The table lists 12 point defects in crystals that contain tellurium with their change in volume per atom and distance to the site's neighbours. All values were calculated with PBE in the unnamed plane-wave code.

| crystal | crystal structure | defect | change in volume (%) | mean distance to neighbours (Å) |
|---|---|---|---|---|
| Pt3Te4Se2 | Cm | 12.5% Bi | 0.76 | 2.7959 |
| Cd5Te4Se | R3m | As-doped, cell of 40 atoms | −1.16 | 2.6310 |
| CdHg4TeSe4 | Imm2 | Sb-doped, cell of 30 atoms | 2.20 | 2.8139 |
| B2Te5 | I4/m | 12.5% Zn | 0.72 | 2.6252 |
| CdHgTeS | P-4m2 | Cl-doped, cell of 32 atoms | 2.49 | 3.0271 |
| Hg2TeS | P-4m2 | 25% Br, −0.5% biaxial strain in the (001) plane | 3.97 | 3.0680 |
| CdHg2Te2Se | P3m1 | As-doped, cell of 24 atoms | −0.71 | 2.6302 |
| BeCdTeSe | P3m1 | Sb-doped, cell of 36 atoms | −0.28 | 2.5622 |
| Pb3TeSeS | P3m1 | In-doped, cell of 24 atoms | −0.97 | 3.0277 |
| SrZrAg2Te4 | Cmm2 | Ca-doped, cell of 32 atoms | −1.82 | 3.1451 |
| CdPbTe2 | R-3m | Li-doped, cell of 28 atoms | −2.12 | 3.1159 |
| GeSnSb2Te5 | Cm | As-doped, cell of 36 atoms | −1.00 | 2.8475 |

Knowing the change in volume per atom of a crystal here does not tell us much about its distance to the site's neighbours. Of all crystals here, Hg2TeS with 25% Br has the largest change in volume per atom. Its value is 3.97 %. The smallest change in volume per atom belongs to Li-doped CdPbTe2, with −2.12 %. The mean change in volume per atom is 1.99 % for the 4 crystals that contain mercury, and −0.73 % for the rest.